## Calculated formation energy and density of crystals of space group Amm2

The formation energy and density in this table were calculated for 9 crystals of space group Amm2 with SevenNet-l3i5. The calculations were run in SevenNet 0.13.0.

| crystal | formation energy (eV/atom) | density (g/cm³) |
|---|---|---|
| Mg5Zn2Al | -0.02 | 3.0 |
| In4AsP3 | -0.23 | 4.8 |
| K2NbSbO6 | -1.99 | 4.9 |
| CsRb3Pd2Bi2As2 | -0.46 | 5.2 |
| Cd4Te2SeS | -0.53 | 5.3 |
| BaTi2PbO6 | -2.70 | 6.7 |
| TaNbSi4 | -0.45 | 7.0 |
| SrCaIr2O6 | -1.65 | 8.3 |
| Co2NiPt | -0.08 | 12.7 |

At 12.7 g/cm³, the density of Co2NiPt is the highest listed here. The lowest value, 3.0 g/cm³, is that of Mg5Zn2Al. For the crystals listed, the formation energy and the density appear to be unrelated in any clear way.